This table holds calculated mean nearest-neighbour distance, density of states near the Fermi level and surface energy for 7 films that contain mercury. The calculations used r2SCAN as implemented in VASP.

```
crystal       crystal structure    film  mean nearest-neighbour distance (Å)  DOS within 0.2 eV of the Fermi level (states/eV per atom)  surface energy (J/m²)
Cd4HgO5(001)               I4/m   4.7 Å                                2.347                                                       0.15                   0.73
KHg2(110)                  Imma   6.5 Å                                3.206                                                       0.55                   0.31
LiHg(110)             CsCl type   4.6 Å                                2.896                                                       0.57                   0.57
CaHg(110)             CsCl type   7.9 Å                                3.206                                                       0.67                   0.67
YHg(110)              CsCl type  13.0 Å                                3.169                                                       0.76                   1.00
LaHg2(11-20)             P6/mmm  10.0 Å                                3.072                                                       0.88                   0.92
HgPt3(111)           Cu3Au type  11.5 Å                                2.810                                                       0.96                   1.13
```

- HgPt3(111) has the highest density of states near the Fermi level in the table (0.96 states/eV per atom), and Cd4HgO5(001) has the lowest density of states near the Fermi level (0.15 states/eV per atom).
- In most cases, the density of states near the Fermi level is higher where the surface energy is higher.
- Cd4HgO5(001) runs against this: its surface energy is higher than that of LiHg(110) (0.73 J/m² against 0.57 J/m²), yet its density of states near the Fermi level is lower (0.15 states/eV per atom against 0.57 states/eV per atom).